Computed band gap and lattice parameter a for crystals of space group Pmmn

Below are 10 crystals of space group Pmmn. For each one the table gives the band gap and lattice parameter a, as calculated with r2SCAN+rVV10 in VASP 6.6.1.

```
crystal,band gap (eV),a (Å)
RuB2,0.000,2.867
NiSi,0.000,2.958
TaNbN2,0.000,3.077
AlClO,6.710,3.138
CrClO,1.450,3.184
ScInN2,2.179,3.255
TaMoS4,0.000,3.262
TiBrN,0.924,3.356
CrSBr,0.813,3.527
Cu3Sn,0.000,4.273
```

For lattice parameter a, the extremes are Cu3Sn (4.273 Å), with the largest value, and RuB2 (2.867 Å), with the smallest value. No clear pattern connects band gap with lattice parameter a across the table.